Computed values of minimum optical phonon frequency, maximum zone-centre phonon frequency without LO shift and mean nearest-neighbour distance: crystals of three elements

Listed below are 10 crystals of three elements with their minimum optical phonon frequency, maximum zone-centre phonon frequency without LO shift and mean nearest-neighbour distance, as obtained from r2SCAN calculations in GPAW. The mean atomic mass is not a calculated result. It follows from the chemical formula.

```
crystal   structure  min. optical phonon at Γ (cm⁻¹)  max. phonon at Γ, no LO shift (cm⁻¹)  mean atomic mass (u)  mean nearest-neighbour distance (Å)
ZnSnSb2       I-42d                            49.70                                 200.3                106.90                                 2.68
Na2AgI3       P-3m1                            38.11                                 176.2                 89.09                                 3.16
KMgAs        P4/nmm                           102.29                                 301.9                 46.11                                 2.96
CeCu2Si2     I4/mmm                            88.77                                 430.6                 64.68                                 2.53
LiMg2Pt     Heusler                           158.98                                 368.8                 62.66                                 2.77
AlBAs2        P-3m1                          -261.44                                 275.1                 46.91                                 2.42
MgSiP2         P3m1                            85.88                                 561.6                 28.58                                 2.27
Y2H2C         I-4m2                           131.69                                1524.4                 38.37                                 2.21
KMgBi        P4/nmm                            58.31                                 253.1                 90.79                                 3.22
LiGaPd2     Heusler                           143.25                                 410.9                 72.38                                 2.60
```

Y2H2C has the smallest mean nearest-neighbour distance in the table, at 2.21 Å. The largest mean nearest-neighbour distance, 3.22 Å, is found for KMgBi. Where the maximum zone-centre phonon frequency without LO shift is higher, the mean nearest-neighbour distance is mostly smaller. An exception is KMgAs: its maximum zone-centre phonon frequency without LO shift is higher than that of ZnSnSb2 (301.9 cm⁻¹ against 200.3 cm⁻¹), but its mean nearest-neighbour distance is larger (2.96 Å against 2.68 Å). Likewise, LiMg2Pt has a higher maximum zone-centre phonon frequency without LO shift than AlBAs2 (368.8 cm⁻¹ and 275.1 cm⁻¹), but a larger mean nearest-neighbour distance (2.77 Å and 2.42 Å). Where a frequency in the table is negative, the mode is imaginary. This indicates that the structure, as given, is not stable.